### Calculated maximum shift of a host atom, defect formation energy and gap between filled and empty levels for point defects in crystals that contain oxygen

What this table holds is the maximum shift of a host atom, defect formation energy and gap between filled and empty levels of 10 point defects in crystals that contain oxygen. None of it is measured: every value comes from r2SCAN calculations run in VASP.

```
crystal       crystal structure                                      defect  max. shift of a host atom (Å)  defect formation energy (eV)  gap between filled and empty levels (eV)
Al2SiO5                     P-1  Si vacancy (site 1 of 2), cell of 31 atoms                           0.24                        14.933                                     1.217
YTaSi2O8                  I-4m2  Si vacancy (site 1 of 2), cell of 35 atoms                           0.28                        14.178                                     1.157
BaSi6N8O                   Imm2  Si vacancy (next to 4 N), cell of 31 atoms                           0.44                        11.650                                     0.516
Mg4SiSnO8                 F-43m                Mg vacancy, cell of 27 atoms                           0.23                         9.339                                     0.000
RbLuO2                     R-3m                 O vacancy, cell of 27 atoms                           0.06                         7.108                                     0.763
MgO                    wurtzite           Cu interstitial, cell of 37 atoms                           0.15                         5.798                                     0.000
YTaO4                      P2/c          Y-on-Ta antisite, cell of 24 atoms                           0.37                         4.194                                     0.759
ZrO2                   P4_2/mnm            H interstitial, cell of 25 atoms                           0.34                         2.144                                     0.000
MgZnAl2Ga2O8               Imm2         Mg-on-Ga antisite, cell of 28 atoms                           0.07                         0.592                                     0.000
K3TaO8                    I-42m   O vacancy (5-fold site), cell of 23 atoms                           0.62                        −0.049                                     3.765
```

If you run down the column, the Si vacancy in Al2SiO5 has the highest defect formation energy at 14.933 eV, and the O vacancy in K3TaO8 has the lowest at −0.049 eV. In this table the gap between filled and empty levels and the defect formation energy don't show any clear relation to each other. Of the crystals here, 4 contain silicon. Their mean defect formation energy is 12.525 eV, against 3.298 eV for the others.

The defects here are neutral, and their energies are for atoms exchanged with the pure elements.